The table contains 9 point defects in crystals that contain zirconium together with their defect formation energy, maximum shift of a host atom and outward shift of the neighbours, which were calculated with MACE-MPA-0 in MACE.

```
crystal	crystal structure	defect	defect formation energy (eV)	max. shift of a host atom (Å)	mean outward shift of neighbours (Å)
Zr3TiO8	I-42m	O vacancy (4-fold site), cell of 23 atoms	5.3	0.305	-0.055
ZrHfO4	P-4m2	Hf-on-Zr antisite, cell of 48 atoms	-0.6	0.035	-0.035
ZrSi	Pnma	Si vacancy, cell of 31 atoms	2.4	0.128	-0.011
ZrHfCN	Pmn2_1	Zr-on-Hf antisite, cell of 32 atoms	0.2	0.024	0.021
ZrTi5N6	C2/m	Zr-on-Ti antisite (site 1 of 3), cell of 24 atoms	0.3	0.071	0.070
Zr6CN5	P-3m1	Zr vacancy (site 3 of 3), cell of 35 atoms	3.0	0.092	0.087
ZrHf2C3	P-3m1	Hf vacancy, cell of 23 atoms	8.2	0.106	0.099
Zr2Hf3N5	R-3m	Hf vacancy (site 1 of 2), cell of 39 atoms	3.0	0.105	0.105
Ce2ZrS6	P-3m1	Zr vacancy, cell of 35 atoms	5.9	0.906	0.247
```

The defect formation energy ranged from -0.6 eV for the Hf-on-Zr antisite in ZrHfO4 to 8.2 eV for the Hf vacancy in ZrHf2C3. Crystals with a higher defect formation energy tended to have a larger maximum shift of a host atom as well. An exception to this was the Hf vacancy in ZrHf2C3: its defect formation energy (8.2 eV) was higher than that of the O vacancy in Zr3TiO8 (5.3 eV), but its maximum shift of a host atom (0.106 Å) was smaller than that of the O vacancy in Zr3TiO8 (0.305 Å). Each defect was neutral, and its energy was calculated for atoms exchanged with the pure elements.